## Calculated volume per atom and density of crystals of space group Cmmm

The table lists volume per atom and density for 19 crystals of space group Cmmm. All values were obtained from LDA calculations in CP2K.

| crystal | volume per atom (Å³) | density (g/cm³) |
|---|---|---|
| SiGeO4 | 8.352 | 5.46 |
| ZrMo3N4 | 10.141 | 8.91 |
| Sc2AlInN4 | 10.594 | 5.64 |
| VInO4 | 10.999 | 5.78 |
| ZrTiO4 | 11.228 | 5.01 |
| MoSeO4 | 11.298 | 5.85 |
| Al4Ni3Cu | 11.520 | 6.26 |
| Al4Ni3Ag | 12.255 | 6.64 |
| TiSi | 13.780 | 4.58 |
| ZrTi2O | 13.984 | 6.03 |
| SiC | 14.061 | 2.37 |
| CuSbF4 | 14.204 | 5.09 |
| BiSbO4 | 14.249 | 7.67 |
| ZnAl | 15.375 | 4.99 |
| Fe2CoSn3 | 16.385 | 8.90 |
| CaMgAl8Co2 | 16.895 | 3.26 |
| Y2MgNiCu | 19.421 | 5.55 |
| Al4Sb3As | 20.374 | 5.58 |
| Y2MgNiAg | 20.671 | 5.92 |

Across the set, volume per atom spans 8.352 Å³ (SiGeO4) to 20.671 Å³ (Y2MgNiAg). Within this table, volume per atom gives little indication of density. For every crystal here, the density follows from the mean atomic mass in u divided by the volume per atom in Å³, multiplied by 1.6605 to give g/cm³. On average, volume per atom is 18.996 Å³ for the 3 crystals that contain magnesium and 13.050 Å³ for the rest.